### A table of cobalt vacancies with their defect formation energy, outward shift of the neighbours and maximum shift of a host atom

Here are 13 cobalt vacancies. For each one the table gives the defect formation energy, outward shift of the neighbours and maximum shift of a host atom. These are calculated values, from PET-OMat-S runs in UPET.

```
crystal     crystal structure                                                      defect  defect formation energy (eV)  mean outward shift of neighbours (Å)  max. shift of a host atom (Å)
Co5Ni4                 I4/mmm        Co vacancy (next to 6 Co and 6 Ni), cell of 26 atoms                          1.71                                 -0.01                           0.02
CoBi                NiAs type                                Co vacancy, cell of 31 atoms                         -0.42                                 -0.01                           0.03
CoP3                     Im-3                                Co vacancy, cell of 31 atoms                          4.87                                 -0.01                           0.10
BeCo                CsCl type                                Co vacancy, cell of 31 atoms                          1.68                                 -0.01                           0.02
Co4Si3Ge                   R3  Co vacancy (next to 6 Co, 1 Ge and 6 Si), cell of 31 atoms                          1.39                                 -0.03                           0.14
Al4CoNiRu2               R-3m                                Co vacancy, cell of 31 atoms                          1.76                                 -0.03                           0.05
Fe3Co2Ni                 Cmmm                                Co vacancy, cell of 23 atoms                          1.41                                 -0.04                           0.13
Al3FeCo4                Im-3m                                Co vacancy, cell of 31 atoms                          1.44                                 -0.06                           0.06
AlCo                CsCl type                                Co vacancy, cell of 31 atoms                          1.39                                 -0.06                           0.06
LaCo2B2                I4/mmm                                Co vacancy, cell of 24 atoms                          3.19                                 -0.07                           0.14
Co3NiSi8                 R-3m                  Co vacancy (site 2 of 2), cell of 35 atoms                          2.29                                 -0.07                           0.07
ZrCo2Si2               I4/mmm                                Co vacancy, cell of 24 atoms                          1.31                                 -0.26                           0.26
YCo2Ge2                I4/mmm                                Co vacancy, cell of 24 atoms                          0.71                                 -0.27                           0.28
```

Compare the outward shift of the neighbours with the maximum shift of a host atom. In most cases the crystal whose outward shift of the neighbours is larger has the smaller maximum shift of a host atom. The Co vacancy in Co4Si3Ge is an exception. Its outward shift of the neighbours is larger than that of the Co vacancy in Co3NiSi8 (-0.03 Å against -0.07 Å). Yet its maximum shift of a host atom is larger: 0.14 Å against 0.07 Å. These are neutral defects. The pure elements serve as the source and sink of atoms for their energies.